## Calculated band gap and mean nearest-neighbour distance of films that contain phosphorus

This table contains 7 films that contain phosphorus and their band gap and mean nearest-neighbour distance, each calculated with PBEsol in the unnamed code.

| crystal | crystal structure | film | band gap (eV) | mean nearest-neighbour distance (Å) |
|---|---|---|---|---|
| TaNbAsP(010) | Imm2 | 10.2 Å | 0.0 | 2.51 |
| Nb10Bi6As9P5(010) | – | 8 Å, Bi at the surface | 0.0 | 2.56 |
| GaInP2(110) | Pmn2_1 | 3.6 Å | 0.4 | 2.32 |
| GaAlP2(110) | I-42d | 5.8 Å | 0.4 | 2.34 |
| AlGaIn2P4(010) | Cm | 6.0 Å | 0.5 | 2.39 |
| Al4PN3(11-20) | P3m1 | 6.5 Å | 1.4 | 1.89 |
| LaZnPO(101) | P4/nmm | 3.6 Å | 1.8 | 2.27 |

Crystals with a larger band gap tend to have a smaller mean nearest-neighbour distance. The tendency does not hold for AlGaIn2P4(010) and GaInP2(110). Although AlGaIn2P4(010) has the larger band gap, 0.5 eV compared with 0.4 eV, its mean nearest-neighbour distance of 2.39 Å is larger than the 2.32 Å of GaInP2(110).